Calculated values of formation energy and mean nearest-neighbour distance for crystals of space group P4/mmm

For 12 crystals of space group P4/mmm, I calculated the formation energy and mean nearest-neighbour distance with MACE-MPA-0 as implemented in MACE. The results are collected in the following table.

```
crystal,formation energy (eV/atom),mean nearest-neighbour distance (Å)
Ti2AlBiO6,-2.1387,2.13
Nd2HgSnO6,-1.8262,2.21
NbCu6Mo,0.2356,2.58
Ba3ZnP2S,-1.2086,2.74
La2LuAlO6,-3.3681,2.11
La2AlRuSe6,-0.8997,2.65
Sr2HfPbO6,-2.6349,2.25
KScHf2O6,-3.1118,2.18
HfTaN2,-1.3606,2.24
BaSr2Zr3O9,-3.3612,2.27
Lu8Te3SO8,-3.0874,2.39
Mg4PbSb2P2,-0.2397,2.69
```

Looking at the mean nearest-neighbour distances and formation energies together, a larger mean nearest-neighbour distance is mostly accompanied by a higher formation energy. This does not hold for BaSr2Zr3O9 and Ti2AlBiO6. Although the mean nearest-neighbour distance of BaSr2Zr3O9 is larger (2.27 Å compared with 2.13 Å), its formation energy of -3.3612 eV/atom is lower than the -2.1387 eV/atom of Ti2AlBiO6. The comparison of Ba3ZnP2S with NbCu6Mo gives another exception. The mean nearest-neighbour distance of Ba3ZnP2S, 2.74 Å, is larger than the 2.58 Å of NbCu6Mo, whereas the formation energy of Ba3ZnP2S, -1.2086 eV/atom, is lower than the 0.2356 eV/atom of NbCu6Mo. I obtain the largest mean nearest-neighbour distance for Ba3ZnP2S, with 2.74 Å, and the smallest for La2LuAlO6, with 2.11 Å.